## Computed data for germanium-doped crystals that contain selenium: gap between filled and empty levels, change in volume per atom and distance to the site's neighbours

All values in the table were calculated with PBEsol in VASP and give the gap between filled and empty levels, change in volume per atom and distance to the site's neighbours of 8 germanium-doped crystals that contain selenium.

```
crystal,crystal structure,defect,gap between filled and empty levels (eV),change in volume (%),mean distance to neighbours (Å)
PbSe,rock salt,"Ge-doped, cell of 32 atoms",0.22,-0.89,2.9434
GaCuSe2,I-42d,"Ge-doped, cell of 32 atoms",0.00,1.01,2.5423
InAgSe2,I-42d,"Ge-doped, cell of 32 atoms",0.00,-0.61,2.5295
AlGaAg2Se4,I-4,"Ge-doped, cell of 32 atoms",0.00,0.99,2.5292
GaAgSe2,I-42d,"Ge-doped, cell of 32 atoms",0.00,0.98,2.5229
Na3AsSe3,R3c,"Ge-doped, cell of 28 atoms",0.19,0.44,2.4006
ZnHgSiSe4,I-4,"Ge-doped, cell of 35 atoms",0.93,0.42,2.3910
SnSe2O6,Pa-3,"Ge-doped, cell of 36 atoms",3.09,-4.43,1.8994
```

Where the change in volume per atom is larger, the gap between filled and empty levels is mostly smaller. Compared with Ge-doped InAgSe2, Ge-doped Na3AsSe3 has the larger change in volume per atom (0.44 % against −0.61 %), yet its gap between filled and empty levels is larger, at 0.19 eV against 0.00 eV.